This table gives the effective hole mass, maximum zone-centre phonon frequency without LO shift, elastic constant C13 and volume per atom for 6 crystals of space group P4/mmm. The values come from calculations with PBE, done in VASP 6.6.1.

| crystal | hole mass (mₑ) | max. phonon at Γ, no LO shift (cm⁻¹) | C13 (GPa) | volume per atom (Å³) |
|---|---|---|---|---|
| CsRbAu2 | 0.2 | 80 | 6.73 | 39.327 |
| ScAlN2 | 0.3 | 616 | 130.73 | 10.204 |
| Yb2SO | 0.6 | 309 | 26.56 | 18.455 |
| CaZrAl2O6 | 0.8 | 796 | 109.78 | 9.994 |
| CaTi2SnO6 | 0.8 | 737 | 107.78 | 12.017 |
| Li4PbSe2I2 | 1.0 | 406 | 14.60 | 28.306 |

Crystals with a higher elastic constant C13 mostly have a smaller volume per atom. There are exceptions. ScAlN2 and CaZrAl2O6 go against this tendency. The elastic constant C13 of ScAlN2 is higher, 130.73 GPa against 109.78 GPa. Yet its volume per atom is larger, 10.204 Å³ against 9.994 Å³.

As is usual for PBE, the volumes are likely slightly too large and the densities slightly too low. Some of these crystals exist only on paper. Calculations like these do not show whether they can be made.